**Calculated Poisson's ratio, transverse speed of sound and Young's modulus for crystals that contain silver**

All 7 crystals that contain silver in the table were run with PBEsol in VASP 6.6.1, and the columns give Poisson's ratio, transverse speed of sound and Young's modulus.

```
crystal            Poisson's ratio  transverse speed of sound (km/s)  Young's modulus (GPa)
Ag2Te (Cmce)                  0.42                               1.2                   32.3
Li2AgI3 (Cmc2_1)              0.38                               1.1                   13.7
AlAgTe2 (P3m1)                0.37                               1.6                   45.5
NbAg (Cmmm)                   0.37                               2.2                  125.0
Sc2AgRh (P4/mmm)              0.35                               2.4                  109.9
Sc4CuAg3 (Im-3m)              0.34                               2.3                   89.3
LaMg2Ag (Heusler)             0.34                               1.8                   48.6
```

In general, a higher Poisson's ratio goes with a lower transverse speed of sound in this table. Not every crystal follows the trend. For Sc2AgRh the Poisson's ratio is 0.35, higher than the 0.34 of LaMg2Ag, and still its transverse speed of sound (2.4 km/s) is higher than that of LaMg2Ag (1.8 km/s).